Let's look at 7 crystals that contain phosphorus. We use VASP with RPBE to calculate their band gap and effective hole mass, and the table sums them up. The structures we start from come out of an earlier relaxation with PBE, not with the method used here. The mean atomic mass in the table doesn't come from the calculations. We get it straight from the formula.

```
crystal           band gap (eV)  mean atomic mass (u)  hole mass (mₑ)
Al3As2P (Cmc2_1)            1.9                 43.63            0.35
Al3AsP2 (Cc)                1.6                 36.30            0.32
Al2Ga6P7N (Pm)              0.8                 43.95            0.24
Al6AsP5 (P31m)              2.0                 32.64            0.42
AlIn2As2P (Imm2)            0.5                 72.91            0.10
Al6As5P (P31m)              1.9                 47.29            0.31
Al3AsP2 (Cm)                1.6                 36.30            0.31
```

The table shows a clear tendency. Crystals whose band gap is larger mostly have an effective hole mass that is larger too. Take Al6As5P and Al3AsP2 (Cc). The band gap of Al6As5P is larger, 1.9 eV against 1.6 eV, but its effective hole mass, 0.31 mₑ, is smaller than that of Al3AsP2 (Cc), 0.32 mₑ. Al6AsP5 has the largest effective hole mass in the table, 0.42 mₑ, and AlIn2As2P has the smallest, 0.10 mₑ.

The band gaps we calculate with RPBE are usually smaller than the measured ones.